Calculations with HSE06 in the unnamed code give the density of states near the Fermi level and Fermi velocity shown here. The set holds 18 crystals of three elements. All structures come from an earlier relaxation with r2SCAN. One column is different. The mean atomic mass comes from the formula, not from the calculations.

```
crystal            DOS within 0.2 eV of the Fermi level (states/eV per atom)  mean Fermi velocity (×10⁵ m/s)  mean atomic mass (u)
TiAl2Co (P4/mmm)                                                       0.461                             4.6                 40.19
V2GeC (R3m)                                                            0.452                             3.1                 46.63
Ti2SiGe (Cmmm)                                                         0.414                             4.2                 49.11
Al2CoRu (Heusler)                                                      0.227                             9.7                 53.49
Ti2AlMo (Heusler)                                                      0.522                             3.9                 54.67
ZnNiCu2 (P4/mmm)                                                       0.220                             8.5                 62.79
LaZrN2 (R-3m)                                                          0.225                             8.4                 64.54
Mo2SiGe (Cmmm)                                                         0.661                             6.5                 73.15
Ti2RuMo (Heusler)                                                      0.801                             5.4                 73.19
LuZrN2 (R-3m)                                                          0.207                             9.2                 73.55
Zr2TiZn (P4/mmm)                                                       0.906                             3.3                 73.92
Sc2TeSe (R-3m)                                                         0.427                             3.9                 74.12
HfNbN2 (Pmm2)                                                          0.433                             3.9                 74.85
NbAlRh2 (P4/mmm)                                                       0.406                             7.5                 81.43
La2InSi (Amm2)                                                         0.803                             2.8                105.18
BaPdAs (P-6m2)                                                         0.373                             6.9                106.22
AlGaIr2 (P4/mmm)                                                       0.192                             5.4                120.29
InNiAu2 (I-4m2)                                                        0.334                             9.1                141.86
```

Fermi velocity spans from 2.8 ×10⁵ m/s for La2InSi to 9.7 ×10⁵ m/s for Al2CoRu. So Al2CoRu has the highest Fermi velocity and La2InSi the lowest Fermi velocity. Crystals with a higher density of states near the Fermi level mostly have a lower Fermi velocity. The trend is not strict.

One exception is Mo2SiGe compared with Sc2TeSe. The density of states near the Fermi level of Mo2SiGe is higher (0.661 states/eV per atom against 0.427 states/eV per atom). Its Fermi velocity, 6.5 ×10⁵ m/s, is still higher than the 3.9 ×10⁵ m/s of Sc2TeSe. The same happens with InNiAu2 and AlGaIr2. Here InNiAu2 has a higher density of states near the Fermi level (0.334 states/eV per atom, compared with 0.192 states/eV per atom for AlGaIr2). Its Fermi velocity, however, is higher. The values are 9.1 ×10⁵ m/s for InNiAu2 and 5.4 ×10⁵ m/s for AlGaIr2.